**Point defects in crystals that contain phosphorus: calculated outward shift of the neighbours, maximum gap near the Fermi level and maximum shift of a host atom**

The values in the table were obtained from r2SCAN calculations in the unnamed plane-wave code and cover the outward shift of the neighbours, maximum gap near the Fermi level and maximum shift of a host atom of 14 point defects in crystals that contain phosphorus.

| crystal | crystal structure | defect | mean outward shift of neighbours (Å) | max. gap near the Fermi level (eV) | max. shift of a host atom (Å) |
|---|---|---|---|---|---|
| Ga3AsP2 | Cm | P-on-As antisite (site 2 of 2), cell of 36 atoms | -0.060 | 1.76 | 0.066 |
| Ga2AsP | Pm | Ga vacancy (site 6 of 6), cell of 23 atoms | -0.056 | 1.31 | 0.109 |
| Ba2MgP2 | Ibam | Mg vacancy, cell of 29 atoms | 0.190 | 1.13 | 0.519 |
| Al4SbAs2P | P-42m | As-on-P antisite, cell of 64 atoms | 0.064 | 0.99 | 0.064 |
| Al2Ga4InP7 | R3m | In-on-P antisite (site 3 of 7), cell of 42 atoms | 0.212 | 0.79 | 0.227 |
| Al2GaAs2P | Cm | P-on-Ga antisite, cell of 36 atoms | 0.061 | 0.77 | 0.131 |
| GaInAsP | Pmm2 | As-on-P antisite, cell of 32 atoms | 0.063 | 0.71 | 0.067 |
| Ga5As4P | Imm2 | Ga-on-As antisite (site 1 of 2), cell of 30 atoms | -0.019 | 0.71 | 0.063 |
| AlInP2 | P3m1 | Al-on-P antisite (next to 4 Al), cell of 32 atoms | 0.160 | 0.67 | 0.165 |
| Ga2InP3 | P6_3mc | Ga-on-P antisite (next to 4 Ga), cell of 36 atoms | 0.068 | 0.59 | 0.079 |
| AlGa4In3P8 | Pm | P vacancy (site 8 of 8), cell of 31 atoms | -0.105 | 0.45 | 0.622 |
| Al2Ga4As3P3 | P1 | P-on-Ga antisite (site 2 of 4), cell of 36 atoms | 0.059 | 0.44 | 0.102 |
| Al5GaAs2P4 | P3m1 | Al-on-As antisite (next to 4 Al), cell of 36 atoms | 0.085 | 0.43 | 0.197 |
| In7As5P2 | R3m | As-on-P antisite (site 2 of 2), cell of 42 atoms | 0.060 | 0.28 | 0.062 |

The P-on-As antisite in Ga3AsP2 gave the largest maximum gap near the Fermi level of all the crystals listed (1.76 eV), and the As-on-P antisite in In7As5P2 gave the smallest maximum gap near the Fermi level (0.28 eV). In this table, the maximum gap near the Fermi level and the maximum shift of a host atom showed no clear relation. Among the crystals in the table, 6 contain indium. Their mean maximum gap near the Fermi level came to 0.58 eV, while the remaining crystals averaged 0.94 eV.